The table below lists ionisation energy, electron affinity and band gap for 8 films that contain tellurium. All values were calculated with PBE+D3 in CP2K 2026.2. We used structures previously relaxed at the PBEsol level.

```
crystal             crystal structure                    film  ionisation energy (eV)  electron affinity (eV)  band gap (eV)
Mg2Zn2TeSe3(11-20)                  –  8 Å, Te at the surface                   5.806                    3.60            2.2
Zn3Cd2Te2S3(11-20)                R3m                   8.2 Å                   5.368                    3.75            1.6
HgTe(100)                 zinc blende                   9.2 Å                   4.851                    3.94            0.9
CdHgTeSe(11-20)                   R3m                   8.9 Å                   5.173                    4.14            1.0
ZnHg2Te2S(010)                   Imm2                   6.6 Å                   4.629                    4.03            0.6
Cd2TeSe(11-20)                    R3m                   4.5 Å                   5.534                    3.49            2.0
Hg6Te5Se(010)                      Cm                   6.8 Å                   4.850                    4.07            0.8
Zn2Cd2TeSe3(010)                   Cm                   4.2 Å                   5.820                    3.36            2.5
```

Sorting the crystals by the band gap gives exactly the same order as sorting them by the ionisation energy. Among these crystals, Zn2Cd2TeSe3(010) has the largest band gap (2.5 eV) and ZnHg2Te2S(010) the smallest (0.6 eV). The 4 crystals that contain mercury have a mean band gap of 0.8 eV, compared with 2.1 eV for the rest.